## Results for films that contain vanadium: ionisation energy and mean nearest-neighbour distance

This entry records the ionisation energy and mean nearest-neighbour distance of 13 films that contain vanadium. The values came from PBE calculations run in Quantum ESPRESSO 7.5.

```
crystal,crystal structure,film,ionisation energy (eV),mean nearest-neighbour distance (Å)
MgV2O6(010),C2/m,5.2 Å,7.62,1.735
LuYV2O8(100),I-4m2,7.1 Å,7.37,1.794
V2Cd2O7(110),C2/m,16.6 Å,7.15,1.817
CaV2O6(110),C2/m,3.5 Å,7.03,1.762
TaVO5(010),P2_1/m,3.7 Å,6.94,1.765
VInO4(010),P2/c,11.5 Å,6.92,1.821
NbVO5(010),Cm,3.7 Å,6.86,1.744
VPO4(100),I-4,10.5 Å,6.61,1.604
V2Mn2O7(110),C2/m,15.3 Å,5.43,1.795
TiVO4(010),Cmmm,6.6 Å,5.25,1.847
VNiSi(110),half-Heusler,7.8 Å,4.79,2.320
Zr3VO8(001),Immm,6.8 Å,4.63,1.955
VTlC2(11-20),R3m,5.2 Å,4.46,1.963
```

Crystals with a higher ionisation energy mostly had a smaller mean nearest-neighbour distance. Against this tendency, the mean nearest-neighbour distance of LuYV2O8(100) (1.794 Å) was larger than that of VPO4(100) (1.604 Å), even though LuYV2O8(100) had the higher ionisation energy (7.37 eV against 6.61 eV). At the top of the range for ionisation energy stood MgV2O6(010) with 7.62 eV, and at the bottom stood VTlC2(11-20) with 4.46 eV.